### Mean nearest-neighbour distance, layer spacing, band gap and energy above the bulk of sheets that contain magnesium

In this exercise we look at 10 sheets that contain magnesium. Their mean nearest-neighbour distance, layer spacing, band gap and energy above the bulk were calculated with rev-vdW-DF2, using VASP, and are listed in the table.

| crystal | form | mean nearest-neighbour distance (Å) | layer spacing (Å) | band gap (eV) | energy above the bulk (J/m²) |
|---|---|---|---|---|---|
| MgCl2 | 4 layers | 2.5073 | 5.8380 | 5.550 | 0.21 |
| Mg3ICl5 | 2 layers | 2.5490 | 6.2951 | 4.692 | 0.17 |
| MgPb3O4 | 2 layers | 2.1311 | 4.9338 | 2.397 | 0.24 |
| MgZnI4 | 2 layers | 2.8802 | 6.8151 | 1.923 | 0.22 |
| MgPbO2 | 4 layers | 2.0984 | 4.6106 | 1.819 | 0.20 |
| MgSnP2S6 | 2 layers | 2.1933 | 6.5436 | 1.765 | 0.26 |
| MgSnO2 | 2 layers | 2.0678 | 10.4370 | 1.351 | 0.42 |
| Mg2Al2Se5 | 2 layers | 2.4748 | 16.0384 | 1.215 | 0.25 |
| MgSn2O3 | 2 layers | 2.1122 | 4.9392 | 0.624 | 0.26 |
| MgIn2Se4 | 2 layers | 2.5963 | 13.2846 | 0.457 | 0.25 |

In most cases, a crystal with a higher energy above the bulk has a smaller band gap. Compare MgSnO2 with MgIn2Se4. The energy above the bulk of MgSnO2 is higher (0.42 J/m² against 0.25 J/m²), while its band gap is larger (1.351 eV against 0.457 eV).

Compare MgPb3O4 and MgPbO2 as well. The energy above the bulk of MgPb3O4 (0.24 J/m²) is higher than that of MgPbO2 (0.20 J/m²), while the band gap of MgPb3O4 is larger, with 2.397 eV against 1.819 eV. At the top of the range of band gap is MgCl2 with 5.550 eV. At the bottom is MgIn2Se4 with 0.457 eV.